**Calculated defect formation energy and gap between filled and empty levels of point defects in crystals that contain titanium**

We calculated the defect formation energy and gap between filled and empty levels for 14 point defects in crystals that contain titanium using PBE in the unnamed code, and the results are gathered in the table.

```
crystal,crystal structure,defect,defect formation energy (eV),gap between filled and empty levels (eV)
TiSi2O6,C2,"Si-on-Ti antisite, cell of 36 atoms",0.9,4.115
Cs4TiGeCl12,R-3m,"O interstitial, cell of 37 atoms",0.3,2.083
Sr2TiSnO6,I4/m,"O vacancy (4-fold site), cell of 29 atoms",3.6,1.675
ZrTiPb2O6,P4mm,"Pb vacancy, cell of 29 atoms",4.0,0.709
BaTi2PbO6,Imm2,"Ti vacancy, cell of 29 atoms",12.3,0.684
HfTiGe2O8,Immm,"O vacancy (next to 2 Ge and 1 Ti), cell of 35 atoms",3.8,0.490
Ti2N2O,Cmc2_1,"N interstitial, cell of 31 atoms",2.5,0.442
TiO2,P3_121,"Ti vacancy, cell of 26 atoms",5.0,0.323
NaSr2LaTi4O12,P-42m,"Na-on-Ti antisite, cell of 40 atoms",10.9,0.000
TiTeS,–,"Ti-on-Te antisite, sheet, cell of 36 atoms",2.6,0.000
Mg2TiO4,spinel,"Ti vacancy, cell of 27 atoms",15.6,0.000
HfTiPb2O6,I4mm,"H interstitial, cell of 31 atoms",1.3,0.000
ZrHfTi2O8,Pmm2,"Zr interstitial, cell of 25 atoms",1.7,0.000
Ti3O,P-31c,"B interstitial, cell of 49 atoms",-0.5,0.000
```

The defect formation energy does not appear to depend in any clear way on the gap between filled and empty levels for these crystals. Of all entries, the Ti vacancy in Mg2TiO4 has the highest defect formation energy (15.6 eV) and the B interstitial in Ti3O has the lowest defect formation energy (-0.5 eV).

All defects here carry no charge. Their energies refer to atoms exchanged with the pure elements.